Computed minimum direct gap and mean nearest-neighbour distance of selected crystals of space group P6_3/mmc

For this report I calculated the minimum direct gap and mean nearest-neighbour distance of 9 crystals of space group P6_3/mmc, using r2SCAN in VASP, and the results are gathered in the table below. The column for mean atomic mass follows from the formula alone and did not need any calculation.

```json
[
  {"crystal": "KNbS2", "mean atomic mass (u)": 49.0, "minimum direct gap (eV)": 1.383, "mean nearest-neighbour distance (Å)": 2.670},
  {"crystal": "CsLiS", "mean atomic mass (u)": 57.3, "minimum direct gap (eV)": 2.739, "mean nearest-neighbour distance (Å)": 2.848},
  {"crystal": "K3Sb", "mean atomic mass (u)": 59.8, "minimum direct gap (eV)": 0.825, "mean nearest-neighbour distance (Å)": 3.545},
  {"crystal": "Hf2SN2", "mean atomic mass (u)": 83.4, "minimum direct gap (eV)": 2.329, "mean nearest-neighbour distance (Å)": 2.245},
  {"crystal": "HfPbO3", "mean atomic mass (u)": 86.7, "minimum direct gap (eV)": 3.477, "mean nearest-neighbour distance (Å)": 2.153},
  {"crystal": "Rb3Sb", "mean atomic mass (u)": 94.5, "minimum direct gap (eV)": 0.571, "mean nearest-neighbour distance (Å)": 3.713},
  {"crystal": "Cs2Se", "mean atomic mass (u)": 114.9, "minimum direct gap (eV)": 2.514, "mean nearest-neighbour distance (Å)": 3.654},
  {"crystal": "Cs3Sb", "mean atomic mass (u)": 130.1, "minimum direct gap (eV)": 0.545, "mean nearest-neighbour distance (Å)": 3.901},
  {"crystal": "PbTe", "mean atomic mass (u)": 167.4, "minimum direct gap (eV)": 1.395, "mean nearest-neighbour distance (Å)": 3.179}
]
```

In most cases a larger mean nearest-neighbour distance goes with a smaller minimum direct gap. Cs2Se and KNbS2 are a case where the tendency fails, since Cs2Se has the larger mean nearest-neighbour distance (3.654 Å compared with 2.670 Å) but a minimum direct gap that is larger (2.514 eV compared with 1.383 eV). Likewise, CsLiS has a larger mean nearest-neighbour distance than Hf2SN2 (2.848 Å and 2.245 Å respectively), but the minimum direct gap of CsLiS is larger, with 2.739 eV against 2.329 eV. With nearly equal mean nearest-neighbour distance, 3.713 Å for Rb3Sb and 3.654 Å for Cs2Se, the two crystals still have a clearly different minimum direct gap, 0.571 eV and 2.514 eV.